This table gives calculated Young's modulus, minimum direct gap and elastic constant C13 for 11 crystals that contain gallium. The calculations used r2SCAN and were run in VASP. Values of the mean atomic mass come from the chemical formula alone and are not outputs of the calculations.

```
crystal	structure	Young's modulus (GPa)	minimum direct gap (eV)	C13 (GPa)	mean atomic mass (u)
Ga2InAs3	P3m1	96	0.3	33.0	79.84
GaInAs2	P-4m2	92	0.3	48.1	83.60
Ga3SbAs2	I-4m2	101	0.4	45.5	80.13
Sc3GaN4	P4/mmm	371	0.6	130.1	32.58
GaBAs2	P-4m2	177	1.0	59.0	57.59
GaBP2	P-4m2	218	1.0	69.7	35.62
Al2GaInN4	P-4m2	254	2.2	149.4	36.82
AlGa2N3	I-4m2	295	2.9	160.0	34.74
GaBiTeO6	P312	179	3.0	99.1	55.81
GaBN2	P-4m2	447	3.9	176.5	27.14
GaF3	R-3c	116	6.1	44.5	31.68
```

At 176.5 GPa, GaBN2 has the highest elastic constant C13 in the table, and Ga2InAs3, at 33.0 GPa, has the lowest. Crystals with a higher elastic constant C13 generally have a higher Young's modulus as well. Against this tendency, the Young's modulus of GaInAs2 is lower than that of GaF3, 92 GPa as opposed to 116 GPa, even though GaInAs2 has the higher elastic constant C13 of the two (48.1 GPa as opposed to 44.5 GPa). Taken as a group, the 4 crystals that contain nitrogen average 154.0 GPa in elastic constant C13. The others average 57.0 GPa.